The table lists the gap between filled and empty levels and defect formation energy of 8 point defects in crystals that contain lead, calculated with PBEsol in GPAW.

```
crystal,crystal structure,defect,gap between filled and empty levels (eV),defect formation energy (eV)
SnPbSeS,R3m,"S-on-Se antisite, cell of 28 atoms",0.092,-0.016
PbTe,rock salt,"Te-on-Pb antisite, cell of 32 atoms",0.000,0.853
CdPb2SeS2,P3m1,"Se-on-Pb antisite (next to 6 S), cell of 24 atoms",0.494,1.770
CdPbSeS,R3m,"S-on-Pb antisite, cell of 28 atoms",0.557,1.997
PbSe,I4/mmm,"Se vacancy, +1% biaxial strain in the (001) plane, cell of 31 atoms",0.000,2.294
SnPbSe2,P4/mmm,"Pb-on-Se antisite (next to 4 Pb and 2 Sn), cell of 32 atoms",0.000,2.369
Pb2SeS,P4/nmm,"Pb-on-Se antisite, cell of 32 atoms",0.000,2.720
ScTaPb2O6,Amm2,"O vacancy (next to 2 Sc), cell of 29 atoms",0.912,4.808
```

No clear relation between the defect formation energy and the gap between filled and empty levels appeared in this table. The defects were neutral, and their energies refer to atoms exchanged with the pure elements.